### Lattice parameter b and lattice parameter c of crystals of space group P2_1/m that contain nitrogen

For 10 crystals of space group P2_1/m that contain nitrogen, the table gives the lattice parameter b and lattice parameter c as calculated with optB88-vdW. The calculations were run in CP2K.

| crystal | b (Å) | c (Å) |
|---|---|---|
| BaCSIN | 4.7438 | 9.16 |
| HfTiBr2N2 | 3.4870 | 9.42 |
| Si2SnN4 | 3.0861 | 8.17 |
| BaCSNCl | 4.6332 | 8.61 |
| Si2GeN4 | 2.9840 | 7.81 |
| Si2PbN4 | 3.1238 | 8.41 |
| HfTiN2Cl2 | 3.3929 | 8.87 |
| Sc3AlN4 | 3.1153 | 10.32 |
| ZrSi2N4 | 3.0718 | 7.99 |
| HfSi2N4 | 3.0686 | 7.93 |

There is a general tendency for the lattice parameter b and the lattice parameter c to rise together, though not in every case. Compare BaCSNCl and Sc3AlN4: the lattice parameter b is larger for BaCSNCl (4.6332 Å, against 3.1153 Å), but the lattice parameter c is smaller (8.61 Å, against 10.32 Å). If you separate the 5 crystals that contain silicon from the others, the mean lattice parameter c comes to 8.06 Å for them and 9.28 Å for the rest. Some of these crystals exist only on paper, and calculations like these don't show which of them can actually be made.